## Results for crystals of space group Cmcm: band gap and formation energy

For 12 crystals of space group Cmcm, the band gap and formation energy were calculated with PBE+D3(BJ), using VASP. The results are given in the table below. The mean atomic mass is given by the formula of each crystal and does not come from the calculations.

| crystal | band gap (eV) | formation energy (eV/atom) | mean atomic mass (u) |
|---|---|---|---|
| MnSnH3 | 0.000 | 0.1731 | 35 |
| AuO2 | 0.000 | 0.2193 | 76 |
| ZrTe5 | 0.000 | −0.4749 | 122 |
| AgO2 | 0.000 | 0.3569 | 47 |
| HfTe5 | 0.000 | −0.4167 | 136 |
| NbCuSe2O7 | 0.267 | −1.2674 | 39 |
| LiHf2CuSe5 | 0.330 | −1.1346 | 91 |
| NbAuSe2O7 | 0.591 | −1.1822 | 51 |
| WMo3S8 | 0.780 | −0.9940 | 61 |
| NbAgSe2O7 | 1.544 | −1.3159 | 43 |
| SnPbO3 | 1.831 | −1.5005 | 75 |
| NaBBr4 | 4.168 | −1.0296 | 59 |

On the whole, a higher formation energy goes together with a smaller band gap in this table. The tendency does not hold for every pair. For WMo3S8, the formation energy is higher than for NbCuSe2O7 (−0.9940 eV/atom and −1.2674 eV/atom), but the band gap is larger (0.780 eV and 0.267 eV). For NbCuSe2O7 0.267 eV, NbAgSe2O7 1.544 eV, NbAuSe2O7 0.591 eV, where one element is replaced by the next one down its group, the band gap does not follow a single direction.

Band gaps calculated with PBE+D3(BJ) are usually smaller than measured ones.